PBEsol calculations in VASP gave the formation energy and lattice parameter a listed here for 13 crystals of space group P31m that contain antimony. The mean atomic mass was not calculated but followed from the formula.

| crystal | formation energy (eV/atom) | a (Å) | mean atomic mass (u) |
|---|---|---|---|
| Ga3B2SbAs3N3 | 0.007 | 6.034 | 51.61 |
| Al2Ga3SbAs3N3 | -0.032 | 5.934 | 54.31 |
| Al6Sb3AsP2 | -0.247 | 7.139 | 55.34 |
| Al2Ga3InSb3N3 | -0.165 | 6.342 | 65.44 |
| Ga3In2SbAs3N3 | -0.037 | 5.443 | 68.95 |
| Al3GaB2Sb6 | 0.172 | 7.100 | 75.24 |
| Sr3Al6In2CdSb3 | -0.181 | 7.746 | 75.47 |
| AlGa2In3Sb3As3 | -0.092 | 7.436 | 91.74 |
| Al3Tl3Sb2AsP3 | -0.035 | 7.343 | 92.12 |
| AlGa5Sb6 | -0.108 | 7.474 | 92.18 |
| Al2Ga3InSb6 | -0.092 | 7.565 | 92.38 |
| In6Sb2As3P | -0.135 | 7.571 | 99.02 |
| Al2GaIn3Sb6 | -0.066 | 7.727 | 99.89 |

On the whole, a higher mean atomic mass went with a larger lattice parameter a in this table. Against this tendency, AlGa5Sb6 had a higher mean atomic mass than Sr3Al6In2CdSb3 (92.18 u and 75.47 u) but a smaller lattice parameter a (7.474 Å and 7.746 Å). Crystals that contain nitrogen, 4 in all, averaged 5.938 Å in lattice parameter a, against 7.456 Å for the remaining ones.